### Computed band gap, minimum optical phonon frequency and mean nearest-neighbour distance of crystals of space group I-42d

We run VASP with PBE on 8 crystals of space group I-42d and report their calculated band gap, minimum optical phonon frequency and mean nearest-neighbour distance in the table.

| crystal | band gap (eV) | min. optical phonon at Γ (cm⁻¹) | mean nearest-neighbour distance (Å) |
|---|---|---|---|
| InCuTe2 | 0.00 | 49.7 | 2.672 |
| ZnSnAs2 | 0.00 | 62.7 | 2.538 |
| ZnGeAs2 | 0.00 | 66.1 | 2.481 |
| GaAgTe2 | 0.18 | 30.4 | 2.711 |
| InAgS2 | 0.34 | 34.7 | 2.525 |
| ZnSiAs2 | 0.87 | 73.2 | 2.416 |
| AgBS2 | 2.06 | 42.2 | 2.107 |
| LiBS2 | 2.51 | 158.6 | 2.063 |

The mean nearest-neighbour distance ranges from 2.063 Å for LiBS2 to 2.711 Å for GaAgTe2. A larger mean nearest-neighbour distance tends to go with a smaller band gap in this set. One exception involves GaAgTe2 and ZnSnAs2. The mean nearest-neighbour distance of GaAgTe2 is larger (2.711 Å against 2.538 Å), but its band gap is larger (0.18 eV against 0.00 eV). Along the series ZnSiAs2 2.416 Å, ZnGeAs2 2.481 Å, ZnSnAs2 2.538 Å, the mean nearest-neighbour distance rises at each step down the group.